**Values of formation energy and volume per atom in a set of crystals of three elements**

For 15 crystals of three elements, the formation energy and volume per atom were calculated with PBE using GPAW 26.7.0, and the results are collected below.

\begin{tabular}{lrrr}
\hline
crystal & structure & formation energy (eV/atom) & volume per atom (Å³) \\
\hline
ZnGeN2 & R-3m & 0.25 & 9.8 \\
CuAgS2 & P2\_1/c & -0.07 & 19.9 \\
In2Ni3Cu3 & R-3m & -0.01 & 13.7 \\
CoNi3Ge4 & R3 & -0.17 & 13.0 \\
CoNi2Si6 & I4/mmm & -0.42 & 13.2 \\
TiNbGe & P3m1 & -0.08 & 17.5 \\
CuSnP2 & I-42d & -0.03 & 21.7 \\
GaCo2As & P2\_1 & -0.19 & 12.7 \\
Si8GeC3 & Cm & 0.37 & 16.3 \\
KAgBr3 & R3c & -0.96 & 31.1 \\
ZrSnH3 & Cmcm & -0.21 & 11.9 \\
AlCuS2 & I-42d & -0.82 & 18.9 \\
BaCd3Te4 & Pm-3m & -0.48 & 33.6 \\
LiNbS3 & R3c & -0.95 & 19.6 \\
Y2Sc3N5 & C2/m & -1.78 & 12.8 \\
\hline
\end{tabular}

Values of formation energy range from -1.78 eV/atom for Y2Sc3N5 to 0.37 eV/atom for Si8GeC3. Compared across the table, volume per atom and formation energy follow no evident pattern. CuAgS2 and LiNbS3 nearly match in volume per atom (19.9 Å³, 19.6 Å³) but not in formation energy (-0.07 eV/atom, -0.95 eV/atom). For the 4 crystals that contain germanium, the mean formation energy comes to 0.09 eV/atom. The other crystals average -0.54 eV/atom.